Point defects in crystals that contain aluminium: distance to the site's neighbours and change in volume per atom

Listed here are 9 point defects in crystals that contain aluminium with their distance to the site's neighbours and change in volume per atom. The values come from calculations with MACE-MPA-0, run in MACE 0.3.16.

```
crystal    crystal structure                                                                defect  mean distance to neighbours (Å)  change in volume (%)
Ta3AlC2             P6_3/mmc                                                              16.7% Fe                             2.94                 -0.45
Al5Cu                   Cmmm                                            Li-doped, cell of 36 atoms                             2.82                  0.90
AlCuPt2               P4/mmm                                                                25% Ag                             2.77                  2.48
Al4Ni3Cu                R-3m                                                                25% Ga                             2.69                  0.84
Al2InP3                 P3m1                                            Sn-doped, cell of 24 atoms                             2.57                  1.96
EuAl2GaAs               P3m1                                            Fe-doped, cell of 30 atoms                             2.56                 -1.62
AlN                 wurtzite                                            Sn-doped, cell of 36 atoms                             2.08                  3.44
AlGa2P3                 C2/m                                                               16.7% C                             2.04                 -7.64
AlH3                    R-3c  Sn-doped, −1.6% biaxial strain in the (0001) plane, cell of 64 atoms                             1.86                  1.16
```

Sn-doped AlN shows the largest change in volume per atom in the table (3.44 %), while AlGa2P3 with 16.7% C shows the smallest (-7.64 %). The change in volume per atom gives little guide to the distance to the site's neighbours here.